**Results on transverse speed of sound and volume per atom for crystals that contain nitrogen**

For 12 crystals that contain nitrogen, transverse speed of sound and volume per atom were calculated with the unnamed code at the PBEsol level, and the results are collected below.

| crystal | transverse speed of sound (km/s) | volume per atom (Å³) |
|---|---|---|
| InBSbN (R3m) | 2.76 | 17.1 |
| LaN (wurtzite) | 1.82 | 21.3 |
| Mg4Si2GeSnN8 (P1) | 4.57 | 11.7 |
| Li5MoAsPN (Pmmm) | 3.86 | 12.7 |
| Ga3AlN4 (Pm) | 4.49 | 11.1 |
| SiGeSn4N8 (Pm) | 2.76 | 14.7 |
| TaV2N3 (P-6m2) | 5.16 | 9.2 |
| Sc3HfN4 (Pm-3m) | 5.17 | 11.1 |
| W3Mo5N8 (C2/m) | 4.53 | 9.8 |
| W2P3N (Cm) | 3.19 | 14.3 |
| Ga2InN3 (P-3m1) | 3.93 | 10.4 |
| YSc4N5 (C2/m) | 5.64 | 11.8 |

As a rule, a larger volume per atom goes along with a lower transverse speed of sound in this table. The trend does not hold for YSc4N5 and W3Mo5N8. Although YSc4N5 has the larger volume per atom (11.8 Å³ against 9.8 Å³), its transverse speed of sound is higher: 5.64 km/s against 4.53 km/s. For transverse speed of sound, the range runs from 1.82 km/s for LaN up to 5.64 km/s for YSc4N5.